### Computed density of states near the Fermi level, Fermi velocity and maximum atomic spin moment for crystals of two elements

Below: density of states near the Fermi level, Fermi velocity and maximum atomic spin moment for 6 crystals of two elements, as calculated with WC+SOC in Elk 10.4.9. Structures used here came from an earlier relaxation with PBE.

| crystal | structure | DOS within 0.2 eV of the Fermi level (states/eV per atom) | mean Fermi velocity (×10⁵ m/s) | max. spin moment of an atom (μB) |
|---|---|---|---|---|
| FeCo | CsCl type | 0.7 | 3.69 | 2.8 |
| CoRh | CsCl type | 1.6 | 2.81 | 2.1 |
| CoRh | WC type | 1.2 | 2.98 | 1.9 |
| CoPt | CsCl type | 1.6 | 2.13 | 1.9 |
| TiCo | CsCl type | 1.1 | 3.18 | 0.8 |
| CrN | rock salt | 1.2 | 2.17 | 2.2 |

Across these crystals, the maximum atomic spin moment showed no clear dependence on the density of states near the Fermi level. The maximum atomic spin moment was largest for FeCo (2.8 μB) and smallest for TiCo (0.8 μB).